**Calculated ionisation energy and band gap of films that contain aluminium**

This section collects ionisation energy and band gap for 11 films that contain aluminium. All values are my own PBE+D3(BJ) results from Quantum ESPRESSO 7.5. Structural relaxation was done separately, with PBE, before these runs.

```
crystal              crystal structure                    film  ionisation energy (eV)  band gap (eV)
Al2Ga2BiSbP2(11-20)                  –  8 Å, Bi at the surface                    4.76            1.1
AlCuTe2(110)                     I-42d                  10.8 Å                    5.00            0.9
AlGaSbP(11-20)                       –  8 Å, Sb at the surface                    5.06            1.2
Al2Ga2SbP2N(11-20)                   –   8 Å, N at the surface                    5.24            1.3
AlB2N3(100)                      I-4m2                   8.2 Å                    5.44            1.6
Al3As2P(11-20)                    P3m1                   8.0 Å                    5.47            1.2
Al5As3P2(11-20)                    R3m                   8.0 Å                    5.49            1.2
AlGa2P2N(010)                        –   7 Å, P at the surface                    5.53            1.7
Al4AsP3(11-20)                     R3m                   7.9 Å                    5.63            1.3
Al2O3(0001)                       R-3c                   6.6 Å                    6.85            4.9
AlPO4(001)                        P2_1                   9.0 Å                    7.82            3.7
```

- The ionisation energy ranges from 4.76 eV for Al2Ga2BiSbP2(11-20) to 7.82 eV for AlPO4(001).
- Crystals with a larger band gap mostly have a higher ionisation energy as well.
- Al2Ga2SbP2N(11-20) goes against this. Its band gap is larger than that of Al5As3P2(11-20) (1.3 eV against 1.2 eV), yet its ionisation energy is lower (5.24 eV against 5.49 eV).
- Taking only the 3 crystals that contain antimony, the mean ionisation energy is 5.02 eV, compared with 5.90 eV for all other entries.